Below, the substitution energy and distance to the site's neighbours of 10 point defects in crystals that contain carbon are shown. These values were obtained from LDA calculations in GPAW.

```
crystal,crystal structure,defect,substitution energy (eV),mean distance to neighbours (Å)
Si6Ge5C,Cm,"Al-doped, cell of 36 atoms",0.3,2.3913
Ti4GeC3,P-43m,"P-doped, cell of 32 atoms",-2.3,2.3303
HfTaC2,R-3m,"Ti-doped, cell of 28 atoms",0.3,2.2245
TaVC2,R-3m,"Ti-doped, cell of 28 atoms",-0.8,2.1448
Ge3C,R3m,"Al-doped, cell of 28 atoms",-1.7,2.1374
Al3InC3,P-6m2,"Tl-doped, cell of 28 atoms",0.4,2.1062
Si4SnC5,Cm,"N-doped, cell of 30 atoms",-1.0,1.8857
Zr3Si5C8,P-4,"P-doped, cell of 32 atoms",1.2,1.8542
SiC,R-3m,"P-doped, cell of 28 atoms",0.7,1.8355
C,diamond,"Si-doped, cell of 54 atoms",4.5,1.7165
```

When the crystals are compared, a larger distance to the site's neighbours is usually matched by a lower substitution energy. Against this tendency, the substitution energy of Al-doped Si6Ge5C (0.3 eV) is higher than that of Al-doped Ge3C (-1.7 eV), although Al-doped Si6Ge5C has a larger distance to the site's neighbours (2.3913 Å against 2.1374 Å).

At the top of the range in distance to the site's neighbours stands Al-doped Si6Ge5C, with 2.3913 Å. At the bottom stands Si-doped C, with 1.7165 Å. Of these crystals, 3 contain germanium. Their mean distance to the site's neighbours is 2.2863 Å. For the others, it is 1.9668 Å. Only neutral defects are treated here. Their energies assume that atoms are exchanged with the pure elements.